The outward shift of the neighbours, maximum shift of a host atom and defect formation energy in the following table were computed in MACE with MACE-MPA-0, for 17 zinc vacancies in crystals that contain oxygen.

| crystal | crystal structure | defect | mean outward shift of neighbours (Å) | max. shift of a host atom (Å) | defect formation energy (eV) |
|---|---|---|---|---|---|
| ZnGa2O4 | spinel | Zn vacancy, cell of 27 atoms | 0.085 | 0.09 | 6.17 |
| ZnSb2O6 | P4_2/mnm | Zn vacancy, cell of 35 atoms | 0.014 | 0.09 | 5.90 |
| Mg2ZnO3 | C2/m | Zn vacancy, cell of 35 atoms | 0.109 | 0.13 | 3.11 |
| ZnBeO2 | I-42d | Zn vacancy, cell of 31 atoms | 0.139 | 0.14 | 4.49 |
| ZnCdSnO4 | Imma | Zn vacancy, cell of 27 atoms | 0.140 | 0.15 | 4.73 |
| Zn4SiGeO8 | I-4 | Zn vacancy, cell of 27 atoms | 0.087 | 0.15 | 5.68 |
| Mg4Zn3O7 | C2/m | Zn vacancy (site 2 of 2), cell of 55 atoms | 0.132 | 0.16 | 1.76 |
| MgZn3O4 | I-42m | Zn vacancy (site 2 of 2), cell of 31 atoms | 0.175 | 0.18 | 4.50 |
| MgZnGe2O6 | R3 | Zn vacancy, cell of 39 atoms | 0.075 | 0.18 | 4.51 |
| Zn4GeSnO8 | F-43m | Zn vacancy, cell of 27 atoms | 0.113 | 0.18 | 4.79 |
| Zn3TeO6 | R3 | Zn vacancy (site 1 of 3), cell of 39 atoms | 0.118 | 0.21 | 4.45 |
| Mg2Zn5O7 | R3m | Zn vacancy (site 3 of 5), cell of 41 atoms | 0.201 | 0.26 | 4.69 |
| MgZn5O6 | P31m | Zn vacancy (site 1 of 2), cell of 35 atoms | 0.207 | 0.33 | 4.17 |
| Zn2CdO3 | P6_3mc | Zn vacancy (site 2 of 2), cell of 35 atoms | 0.344 | 0.49 | 4.57 |
| ZnCd3O4 | P-43m | Zn vacancy, cell of 31 atoms | 0.490 | 0.49 | 4.87 |
| MgZnO2 | Cm | Zn vacancy (site 2 of 3), cell of 35 atoms | 0.255 | 0.58 | 4.07 |
| Na2Zn2O3 | P2_1/c | Zn vacancy, cell of 27 atoms | 0.307 | 0.58 | 4.05 |

As a rule, a larger maximum shift of a host atom goes with a larger outward shift of the neighbours in this table, with some exceptions. The Zn vacancy in MgZnGe2O6 and the Zn vacancy in ZnBeO2 go against this. The maximum shift of a host atom of the Zn vacancy in MgZnGe2O6 is larger (0.18 Å against 0.14 Å), but its outward shift of the neighbours is smaller than that of the Zn vacancy in ZnBeO2 (0.075 Å against 0.139 Å).

The defect energies assume neutral defects, with atoms exchanged with the pure elements.